## Outward shift of the neighbours, defect formation energy and maximum shift of a host atom of point defects in crystals that contain sulfur

Values of outward shift of the neighbours, defect formation energy and maximum shift of a host atom are given for 10 point defects in crystals that contain sulfur. All were obtained from MACE-MPA-0 calculations performed with MACE.

| crystal | crystal structure | defect | mean outward shift of neighbours (Å) | defect formation energy (eV) | max. shift of a host atom (Å) |
|---|---|---|---|---|---|
| Lu2CdS4 | spinel | Lu vacancy, cell of 27 atoms | 0.26 | 7.335 | 1.0 |
| SiS | – | S-on-Si antisite, sheet, cell of 48 atoms | 0.24 | 2.936 | 0.5 |
| Zn2SeS | P-4m2 | Zn-on-Se antisite, cell of 32 atoms | 0.10 | 3.509 | 0.2 |
| Cd2SeS | R3m | Se-on-S antisite, cell of 28 atoms | 0.09 | -0.008 | 0.1 |
| WMoS4 | – | Mo-on-W antisite, sheet, cell of 36 atoms | 0.00 | -0.095 | 0.0 |
| Cd3Hg2S5 | R3m | S-on-Hg antisite (site 1 of 2), cell of 30 atoms | -0.01 | 1.941 | 0.2 |
| Ag5PS4Cl2 | Amm2 | Ag vacancy (3-fold site), cell of 35 atoms | -0.07 | 0.118 | 0.9 |
| Zn3Cd3SeS5 | P3m1 | Cd vacancy (site 1 of 3), cell of 35 atoms | -0.17 | 3.004 | 0.2 |
| Zn3Hg2S5 | R3m | S vacancy (site 3 of 5), cell of 29 atoms | -0.24 | 3.794 | 0.6 |
| Co9S8 | Fm-3m | S vacancy (4-fold site), cell of 33 atoms | -0.24 | 3.073 | 0.2 |

The maximum shift of a host atom does not vary in any consistent way with the outward shift of the neighbours among these crystals. Only neutral defects are treated, and the energies assume that atoms are exchanged with the pure elements.